Each row of the table is one of 8 crystals of four elements, and the columns give the maximum atomic spin moment and formation energy. These numbers were not measured but calculated, with r2SCAN in VASP.

```
crystal     structure  max. spin moment of an atom (μB)  formation energy (eV/atom)
HfTi2MoO8        Cmmm                             1.511                      -3.134
MgZnCo2F10         C2                             3.244                      -2.582
TiFeBi2O6        Amm2                             3.588                      -1.891
TiFeCu2Se4      I-42m                             3.458                      -0.579
Al2FeCo4W        R-3m                             3.051                      -0.326
MnGaTe2I         P2/m                             4.389                      -0.296
TiAl3Co3W        R-3m                             1.624                      -0.169
CoNi4Pd2Pt       P4mm                             2.149                      -0.025
```

The formation energy spans a range from -3.134 eV/atom for HfTi2MoO8 up to -0.025 eV/atom for CoNi4Pd2Pt. These are the lowest and highest values in the table. Sorting the crystals by maximum atomic spin moment does not bring any order into the formation energy. In this table, the two properties are not clearly related.